We ran LDA calculations in CP2K 2026.2 for 12 crystals that contain nickel, and the table shows the resulting Fermi velocity and density of states near the Fermi level.

```
crystal,mean Fermi velocity (×10⁵ m/s),DOS within 0.2 eV of the Fermi level (states/eV per atom)
CoNiPI (P3m1),2.831,0.7
FeNiTe2 (P-3m1),2.916,1.0
ZrNi (Cmcm),3.211,0.7
CoNi2 (CdI2 type),3.215,1.1
NiS (P4/nmm),3.365,1.1
CoNiSn2 (P4/mmm),3.659,0.7
Fe2Ni (I4/mmm),3.809,0.7
MnNi2Sb (Heusler),4.593,0.5
ZnNi (CsCl type),4.967,0.6
Ni2AgGe (Heusler),5.837,0.6
NiAg2Sn (Heusler),6.705,0.5
NiGe (zinc blende),8.173,0.5
```

There is a general trend in the table for the Fermi velocity to be lower where the density of states near the Fermi level is higher. The trend does not hold for NiS and CoNiPI. NiS has a higher density of states near the Fermi level than CoNiPI (1.1 states/eV per atom and 0.7 states/eV per atom). Its Fermi velocity of 3.365 ×10⁵ m/s is still higher than the 2.831 ×10⁵ m/s of CoNiPI. At the upper end of the Fermi velocity range is NiGe, with 8.173 ×10⁵ m/s. At the lower end is CoNiPI, with 2.831 ×10⁵ m/s. If you split the table, the 3 crystals that contain cobalt come to a mean Fermi velocity of 3.235 ×10⁵ m/s, compared with 4.842 ×10⁵ m/s for the rest.